Here we have 8 crystals of space group Pm, and for each of them the Young's modulus, Debye temperature and longitudinal speed of sound as calculated with PET-MAD-S 1.6. The calculations were run in UPET.

| crystal | Young's modulus (GPa) | elastic Debye temperature (K) | longitudinal speed of sound (km/s) |
|---|---|---|---|
| TaNb3Si3Ge | 182.41 | 390.5 | 5.7 |
| Pd3PtGe4 | 133.70 | 292.3 | 4.3 |
| Si10GeSn | 123.71 | 480.1 | 6.9 |
| Ti2PdPtSi4 | 111.39 | 326.4 | 5.2 |
| AlGa2InBi2As2 | 70.15 | 229.7 | 3.8 |
| Al3Ga2In5Sb6As4 | 66.53 | 241.2 | 4.1 |
| Mg4Te2SeS | 39.76 | 229.5 | 4.3 |
| Bi4SeS3I4 | 19.01 | 111.6 | 2.0 |

If we compare the Young's modulus with the Debye temperature, we find that the two rise together for the most part. TaNb3Si3Ge does not fit this tendency: its Young's modulus is higher than that of Si10GeSn (182.41 GPa against 123.71 GPa), yet its Debye temperature is lower (390.5 K against 480.1 K). The highest Young's modulus in the table belongs to TaNb3Si3Ge, at 182.41 GPa, and the lowest to Bi4SeS3I4, at 19.01 GPa.